Distance to the site's neighbours and change in volume per atom, computed for chlorine-doped crystals

The following table gives distance to the site's neighbours and change in volume per atom for 16 chlorine-doped crystals, as calculated by the unnamed code at the PBEsol level.

```
crystal,crystal structure,defect,mean distance to neighbours (Å),change in volume (%)
Bi2Se,P-3m1,"Cl-doped, cell of 36 atoms",3.2110,1.081
CdTe,P3_121,"Cl-doped, cell of 24 atoms",2.8603,-0.218
HgS,zinc blende,"Cl-doped, cell of 32 atoms",2.8590,1.793
ZnHgS2,P3m1,"Cl-doped, cell of 36 atoms",2.7503,1.152
Mg2Zn3Te5,R3m,"Cl-doped, cell of 40 atoms",2.6879,-0.442
Mg6TeSeS4,P3m1,"Cl-doped, cell of 48 atoms",2.6594,0.945
La3GaO,Pm-3m,"Cl-doped, cell of 40 atoms",2.6385,3.071
Zn3TeSeS,P3m1,"Cl-doped, cell of 36 atoms",2.6380,2.261
Pt2TeSe2S,Cm,"Cl-doped, cell of 36 atoms",2.6098,0.756
Zn5Se2S3,R3m,"Cl-doped, cell of 30 atoms",2.5595,2.542
HfWO5,Pm,"Cl-doped, cell of 28 atoms",2.5472,3.381
K2TiWO6,Amm2,"Cl-doped, cell of 30 atoms",2.5295,5.045
BaTaAlPbO6,F-43m,"Cl-doped, cell of 30 atoms",2.5144,6.632
Cu2SiS3,Cmc2_1,"Cl-doped, cell of 36 atoms",2.5099,1.405
Zr2HfN3,P-3m1,"Cl-doped, cell of 24 atoms",2.4998,3.872
ZnCd2Hg3Te3S3,Cm,"Cl-doped, cell of 36 atoms",2.2906,2.382
```

The largest distance to the site's neighbours in the table is that of Cl-doped Bi2Se (3.2110 Å), the smallest that of Cl-doped ZnCd2Hg3Te3S3 (2.2906 Å). In most cases, the larger the change in volume per atom, the smaller the distance to the site's neighbours. One exception: change in volume per atom is 1.793 % for Cl-doped HgS and 0.756 % for Cl-doped Pt2TeSe2S, while distance to the site's neighbours is 2.8590 Å for Cl-doped HgS and 2.6098 Å for Cl-doped Pt2TeSe2S, so the distance to the site's neighbours of Cl-doped HgS is larger despite its larger change in volume per atom.